Calculated formation energy, density and density of states near the Fermi level of crystals of three elements

This table gives calculated formation energy, density and density of states near the Fermi level for 12 crystals of three elements. The method is GAM, and the calculations were done in VASP.

```
crystal   structure  formation energy (eV/atom)  density (g/cm³)  DOS within 0.2 eV of the Fermi level (states/eV per atom)
Nb2CuRu        Cmmm                      0.0205             9.28                                                        0.9
Al2NiAg     Heusler                     -0.1881             6.39                                                        0.2
InNi6Sn       P-6m2                     -0.2370             9.26                                                        1.1
Zr6Ga2Ni      P-62m                     -0.4254             6.79                                                        1.1
Zr6NiSn2      P-62m                     -0.4332             7.19                                                        0.8
Zr6NiGe2      P-62m                     -0.5133             7.00                                                        0.9
Al2CoNi     Heusler                     -0.5554             6.00                                                        0.5
InPd6Sn       Fm-3m                     -0.5741            10.68                                                        0.6
AlCuPd2      I4/mmm                     -0.5810             8.81                                                        0.4
AlCuPt2      I4/mmm                     -0.6455            14.04                                                        0.2
Al3Ni2Pt     P4/mmm                     -0.7140             8.41                                                        0.4
Al2NiRh     Heusler                     -0.8114             6.92                                                        0.6
```

Knowing the formation energy of a crystal here says little about its density. AlCuPt2 has the highest density in the table, 14.04 g/cm³. The lowest density belongs to Al2CoNi, at 6.00 g/cm³.